Each row holds one of 10 films with (110) faces. The columns give band gap and ionisation energy. The values come from calculations with HSEsol in VASP. These calculations start from structures relaxed with PBE.

```
crystal       crystal structure                     film  band gap (eV)  ionisation energy (eV)
BSb(110)            zinc blende                    7.5 Å          0.900                    5.25
InSb(110)           zinc blende                    9.4 Å          1.250                    5.02
InN(110)            zinc blende                    7.1 Å          1.278                    6.01
AlAs(110)           zinc blende                   10.1 Å          1.396                    5.84
SiGe(110)           zinc blende         11.9 Å, H-capped          1.579                    4.93
InCuSe2(110)              I-42d                    6.2 Å          1.630                    5.95
GaCuSe2(110)              I-42d                   10.0 Å          1.875                    5.98
NaLaO2(110)            I4_1/amd                    5.1 Å          2.300                    3.92
CsH(110)              CsCl type                   10.9 Å          2.708                    3.47
CsRbI2(110)                   –  11 Å, Rb at the surface          4.274                    6.06
```

In this table the band gap and the ionisation energy show no clear relation. The ionisation energy is highest for CsRbI2(110) (6.06 eV). It is lowest for CsH(110) (3.47 eV).